**Films with (110) faces: calculated electron affinity, minimum direct gap and ionisation energy**

Each of the 14 films with (110) faces in the table was calculated with HSE03 in VASP 6.6.1, and the columns give the resulting electron affinity, minimum direct gap and ionisation energy. Before these calculations, all structures had been relaxed with r2SCAN.

| crystal | crystal structure | film | electron affinity (eV) | minimum direct gap (eV) | ionisation energy (eV) |
|---|---|---|---|---|---|
| TlPbI3(110) | Cmcm | 17.5 Å | 3.520 | 2.9 | 6.38 |
| Ga3AsN2(110) | Cmc2_1 | 10.3 Å | 3.871 | 2.2 | 5.77 |
| AlP(110) | zinc blende | 17.4 Å | 4.356 | 2.1 | 6.06 |
| ZrSnS4(110) | Imma | 5.1 Å | 4.500 | 2.1 | 6.52 |
| GaCuTe2(110) | I-42d | 4.2 Å | 3.546 | 2.1 | 5.45 |
| CuInS2(110) | I-42d | 5.8 Å | 4.055 | 1.8 | 5.80 |
| BAs(110) | zinc blende | 11.8 Å | 4.735 | 1.8 | 5.46 |
| InSb(110) | zinc blende | 4.6 Å | 3.584 | 1.8 | 5.09 |
| BSb(110) | zinc blende | 7.4 Å | 4.360 | 1.5 | 5.08 |
| Sn4PbSe5(110) | I4/mmm | 6.0 Å | 3.165 | 1.1 | 4.31 |
| ZnSnSb2(110) | I-42d | 8.9 Å | 4.329 | 1.0 | 4.77 |
| ZrCoBi(110) | half-Heusler | 4.4 Å | 3.486 | 0.8 | 4.04 |
| Si2GeC(110) | I-42d | 8.8 Å | 4.695 | 0.6 | 4.94 |
| ZnO(110) | rock salt | 4.5 Å | 5.282 | 0.3 | 5.45 |

In this table, minimum direct gap and ionisation energy tend to rise together. Sn4PbSe5(110) has a larger minimum direct gap than ZnO(110) (1.1 eV against 0.3 eV), yet its ionisation energy is lower: 4.31 eV against 5.45 eV. Likewise, GaCuTe2(110) has a larger minimum direct gap than CuInS2(110), with 2.1 eV against 1.8 eV, and yet the ionisation energy of GaCuTe2(110), at 5.45 eV, is lower than the value of 5.80 eV for CuInS2(110). The largest minimum direct gap in the table belongs to TlPbI3(110) (2.9 eV), the smallest to ZnO(110) (0.3 eV).